### Reading a table of crystals of space group Cm that contain sulfur: density and formation energy

The density and formation energy of 16 crystals of space group Cm that contain sulfur appear in the table that follows. They come from calculations with PET-OMAD-S, carried out in UPET.

```
crystal	density (g/cm³)	formation energy (eV/atom)
Mg3ZnS4	2.55	-1.26
Mg2Cd2SeS3	3.80	-0.98
Mg3Zn2HgSe2S4	4.18	-0.95
MgZn2CdSeS3	4.15	-0.87
Al3GaTe2S4	3.55	-0.78
ScSbTe2S	5.45	-0.77
Na2ZnSnSe3S	4.17	-0.72
Zn2Cd3Se2S3	5.08	-0.66
Zn2Cd2HgSeS4	5.49	-0.59
ZnCdHgS3	5.74	-0.54
Cd4TeSe2S	5.57	-0.52
Cd3HgS4	5.56	-0.52
Cd4Te3S	5.66	-0.41
Sn4Se3S5	5.02	-0.40
GeSnSb4S8	4.56	-0.24
Ag2HgSnSe3S	6.32	-0.21
```

Crystals with a higher formation energy tend, on the whole, to have a higher density as well. This does not hold for every pair. Although the formation energy of GeSnSb4S8 (−0.24 eV/atom) is higher than that of ZnCdHgS3 (−0.54 eV/atom), the density of GeSnSb4S8 is lower: 4.56 g/cm³ against 5.74 g/cm³. Of the crystals listed, 4 contain magnesium. Their mean density is 3.67 g/cm³, against 5.18 g/cm³ for the others. Of all the crystals listed, Ag2HgSnSe3S has the highest density (6.32 g/cm³) and Mg3ZnS4 the lowest (2.55 g/cm³). Al3GaTe2S4 and ScSbTe2S have almost the same formation energy, −0.78 eV/atom and −0.77 eV/atom, but clearly different densities: 3.55 g/cm³ and 5.45 g/cm³.